### Crystals that contain zirconium: minimum optical phonon frequency, Poisson's ratio and bulk modulus

What follows are the calculated minimum optical phonon frequency, Poisson's ratio and bulk modulus of 10 crystals that contain zirconium. The method was PET-MAD-S 1.6, and the program was UPET 0.3.1.

```
crystal	min. optical phonon at Γ (cm⁻¹)	Poisson's ratio	bulk modulus (GPa)
ZrTi2VC4 (C2/m)	144.72	0.214	232.3
Zr3HfN4 (C2/m)	121.60	0.242	210.3
ZrAlPd (Imma)	94.91	0.249	139.6
Zr2Ta4WC7 (Cm)	58.41	0.253	255.2
ZrHf4N5 (R-3m)	79.34	0.255	223.7
Zr2HfTa2N5 (R-3m)	78.06	0.300	240.6
ZrMoCN (R3m)	141.47	0.302	264.1
ZrAg2WO6 (R-3)	66.77	0.313	168.1
Zr2SbAs3S12 (Pm)	44.50	0.318	15.6
ZrMoN2 (R-3m)	-128.08	0.359	248.1
```

In most cases, the crystals with the higher Poisson's ratio show the lower minimum optical phonon frequency. Compare ZrMoCN with Zr2Ta4WC7. The Poisson's ratio is 0.302 for ZrMoCN and 0.253 for Zr2Ta4WC7. The minimum optical phonon frequency is 141.47 cm⁻¹ for ZrMoCN and 58.41 cm⁻¹ for Zr2Ta4WC7. So ZrMoCN has the higher Poisson's ratio but the higher minimum optical phonon frequency. Of all the crystals here, ZrMoN2 has the highest Poisson's ratio, at 0.359. ZrTi2VC4 has the lowest, at 0.214. The phonon frequencies are listed below. Where a value is negative, the frequency is in fact imaginary. That is a sign that this arrangement of atoms is not stable.